This section looks at 6 point defects in crystals that contain potassium. For each of them, the gap between filled and empty levels and maximum atomic spin moment were calculated with PW91, using SIESTA. Before these calculations, the crystal structures were relaxed with PBEsol, which is another method.

```json
[
  {"crystal": "K5NaSb2O8", "crystal structure": "P2", "defect": "12.5% N", "gap between filled and empty levels (eV)": 0.840, "max. spin moment of an atom (μB)": 0.90},
  {"crystal": "KSrCO3F", "crystal structure": "P-6m2", "defect": "P-doped, cell of 42 atoms", "gap between filled and empty levels (eV)": 0.747, "max. spin moment of an atom (μB)": 0.71},
  {"crystal": "K6ZnS4", "crystal structure": "P6_3mc", "defect": "12.5% As", "gap between filled and empty levels (eV)": 0.000, "max. spin moment of an atom (μB)": 0.65},
  {"crystal": "K3Ta2NbB2O12", "crystal structure": "Amm2", "defect": "O vacancy (site 4 of 7), cell of 39 atoms", "gap between filled and empty levels (eV)": 0.000, "max. spin moment of an atom (μB)": 0.62},
  {"crystal": "K4ZnAs2", "crystal structure": "R-3m", "defect": "K vacancy (10-fold site), cell of 27 atoms", "gap between filled and empty levels (eV)": 0.000, "max. spin moment of an atom (μB)": 0.13},
  {"crystal": "KCuO", "crystal structure": "I4/mmm", "defect": "Cu interstitial, cell of 37 atoms", "gap between filled and empty levels (eV)": 0.403, "max. spin moment of an atom (μB)": 0.40}
]
```

- The maximum atomic spin moment and the gap between filled and empty levels seem to follow each other: in most cases, a crystal with a larger maximum atomic spin moment also has a larger gap between filled and empty levels.
- K6ZnS4 with 12.5% As and the Cu interstitial in KCuO go against this tendency. K6ZnS4 with 12.5% As has the larger maximum atomic spin moment of the two (0.65 μB against 0.40 μB), but its gap between filled and empty levels (0.000 eV) is smaller than that of the Cu interstitial in KCuO (0.403 eV).
- Of the crystals in the table, K5NaSb2O8 with 12.5% N has the largest maximum atomic spin moment, at 0.90 μB, and the K vacancy in K4ZnAs2 has the smallest maximum atomic spin moment, at 0.13 μB.